## Calculated density of states near the Fermi level and defect formation energy for point defects in crystals that contain titanium

The table lists the density of states near the Fermi level and defect formation energy of 10 point defects in crystals that contain titanium. All values were calculated with PBE in Quantum ESPRESSO 7.5.

\begin{tabular}{lrrrr}
\hline
crystal & crystal structure & defect & DOS within 0.4 eV of the Fermi level (states/eV per atom) & defect formation energy (eV) \\
\hline
Ti2P & P-62m & Ti-on-P antisite (site 1 of 2), cell of 27 atoms & 0.84 & 6.0 \\
TiAl5CoMo & P4/mmm & Ti vacancy, cell of 31 atoms & 0.66 & 2.2 \\
Ti2C & Fd-3m & Ti interstitial, cell of 25 atoms & 0.63 & 5.9 \\
TiAl2 & Cmmm & Ti-on-Al antisite (site 1 of 3), cell of 36 atoms & 0.59 & 0.0 \\
Ti4H5 & P-42m & H vacancy (site 2 of 3), cell of 35 atoms & 0.56 & 0.9 \\
ZrTiAl2Sb2 & F222 & Ti vacancy, cell of 35 atoms & 0.54 & 2.3 \\
Ti3NbN4 & P4/mmm & N vacancy (next to 1 Nb and 5 Ti), cell of 31 atoms & 0.46 & 2.3 \\
HfTi2N3 & P-3m1 & Hf vacancy, cell of 23 atoms & 0.35 & 2.4 \\
HfTi3CN3 & P4/mmm & Hf vacancy, cell of 31 atoms & 0.33 & 4.9 \\
TiTa3C4 & Pm-3m & Ti vacancy, cell of 31 atoms & 0.27 & 4.9 \\
\hline
\end{tabular}

The density of states near the Fermi level ranges from 0.27 states/eV per atom for the Ti vacancy in TiTa3C4 to 0.84 states/eV per atom for the Ti-on-P antisite in Ti2P. For these crystals, the density of states near the Fermi level cannot be told from the defect formation energy. No clear relation is found. The crystals that contain nitrogen number 3. A mean density of states near the Fermi level of 0.38 states/eV per atom is found for them, against 0.58 states/eV per atom for the rest.

Only neutral defects are treated here. Their energies assume that atoms are exchanged with the pure elements.